Calculated band gap and maximum atomic spin moment of crystals that contain zinc

Calculated values of the band gap and maximum atomic spin moment are given below for 12 crystals that contain zinc. They were obtained with PBEsol+U, using VASP. All calculations were performed on structures that had been relaxed with PBEsol beforehand. No calculation enters the mean atomic mass, which is fixed by the formula of each crystal.

| crystal | structure | band gap (eV) | max. spin moment of an atom (μB) | mean atomic mass (u) |
|---|---|---|---|---|
| ZnNi2O4 | spinel | 0.00 | 1.318 | 35 |
| ZnCdNi4O8 | I-4 | 0.23 | 1.102 | 39 |
| ZnCoTe2 | P-4m2 | 1.26 | 2.286 | 95 |
| MnZnS2 | Cm | 2.23 | 4.419 | 46 |
| MnZnTe2 | Cm | 1.58 | 4.460 | 94 |
| GdZnTl | P6_3/mmc | 0.00 | 7.016 | 142 |
| Zn3CoO4 | Pm | 1.25 | 2.715 | 40 |
| Pr2TiZnO6 | Fm-3m | 0.00 | 1.903 | 49 |
| MnZnSe2 | C2/m | 0.83 | 4.482 | 70 |
| ZnNi2O4 | I4_1/a | 0.00 | 1.169 | 35 |
| ZnCdNi4O8 | F-43m | 0.00 | 1.336 | 39 |
| MnZnSe2 | Cm | 1.57 | 4.463 | 70 |

At one end of the range lies GdZnTl, with a maximum atomic spin moment of 7.016 μB, and at the other end lies ZnCdNi4O8 (I-4), with a maximum atomic spin moment of 1.102 μB. As a rule, though not without exceptions, the crystals with the higher mean atomic masses are also those with the larger maximum atomic spin moments. Comparison of ZnCoTe2 with MnZnSe2 (C2/m) shows a departure from this pattern. The mean atomic mass of ZnCoTe2 is higher (95 u compared with 70 u), whereas its maximum atomic spin moment is smaller (2.286 μB compared with 4.482 μB). Another deviation is observed for ZnCdNi4O8 (I-4) and ZnNi2O4 (spinel). Of the two, the higher mean atomic mass belongs to ZnCdNi4O8 (I-4), at 39 u against 35 u, whereas the maximum atomic spin moment of ZnCdNi4O8 (I-4) is smaller, at 1.102 μB against 1.318 μB. The 6 crystals that contain oxygen have a mean maximum atomic spin moment of 1.591 μB, while the mean for the remaining crystals is 4.521 μB. When one element is exchanged for its heavier homologue down the group, as in MnZnS2 4.419 μB, MnZnSe2 (Cm) 4.463 μB, MnZnTe2 4.460 μB, the maximum atomic spin moment does not change in a single direction.